## Computed change in volume per atom, substitution energy and distance to the site's neighbours for cadmium-doped crystals

Below are 9 cadmium-doped crystals with their change in volume per atom, substitution energy and distance to the site's neighbours, calculated with MACE-MPA-0 using MACE 0.3.16.

```
crystal     crystal structure                      defect  change in volume (%)  substitution energy (eV)  mean distance to neighbours (Å)
Y3SnC                   Pm-3m  Cd-doped, cell of 40 atoms                 0.022                       1.5                           3.4362
TiNbAl6                P4/mmm  Cd-doped, cell of 32 atoms                 1.822                       1.7                           2.8670
PtSi                     Pnma  Cd-doped, cell of 32 atoms                 1.730                       0.9                           2.7539
MgCuSn           half-Heusler  Cd-doped, cell of 24 atoms                 0.499                       0.6                           2.7345
HgSe                   P3_221  Cd-doped, cell of 24 atoms                 0.322                      −0.8                           2.6850
ZnS                  wurtzite  Cd-doped, cell of 36 atoms                 1.458                       0.4                           2.5296
NaTlO2                   R-3m  Cd-doped, cell of 28 atoms                −0.876                      −0.1                           2.3742
Sc2AlIn2N5                R3m  Cd-doped, cell of 40 atoms                 2.421                       3.6                           2.3385
LiNbO3                    R-3  Cd-doped, cell of 40 atoms                 1.663                       2.4                           2.3141
```

On the whole, the substitution energy and the change in volume per atom rise together, though not in every case. Cd-doped Y3SnC and Cd-doped ZnS go against this. Cd-doped Y3SnC has the higher substitution energy (1.5 eV against 0.4 eV), yet its change in volume per atom is smaller (0.022 % against 1.458 %). All defects here are neutral, and their energies assume atoms are exchanged with the pure elements.